This table gives calculated band gap, effective electron mass and volume per atom for 11 crystals that contain rubidium. All values come from PBE+D4 calculations that we run in CP2K.

```
crystal        structure  band gap (eV)  electron mass (mₑ)  volume per atom (Å³)
Rb2CaH2Cl2        P4/mmm           3.76                0.90                 29.88
RbF            rock salt           5.50                0.48                 23.44
Rb3NaBr4           Pm-3m           3.74                0.40                 39.37
Cs3RbH4            Pm-3m           1.80                0.48                 30.46
RbNa3Br4           Pm-3m           3.63                0.35                 31.95
Cs2Rb2BrCl3         P4mm           4.62                0.35                 35.25
CsRb3H4            Pm-3m           2.48                0.48                 28.02
RbH            rock salt           2.91                0.48                 26.35
RbAgO             I4/mmm           1.43                0.56                 24.95
RbKMg2F6           Fm-3m           6.83                0.49                 13.84
Rb4SrMgZn2F12     I4/mmm           4.60                0.57                 16.14
```

As a rule, the table shows a smaller effective electron mass for crystals whose volume per atom is larger. Compared with RbF, Rb2CaH2Cl2 goes against the trend. It has a larger volume per atom, 29.88 Å³ instead of 23.44 Å³, and still its effective electron mass of 0.90 mₑ is larger than the 0.48 mₑ of RbF.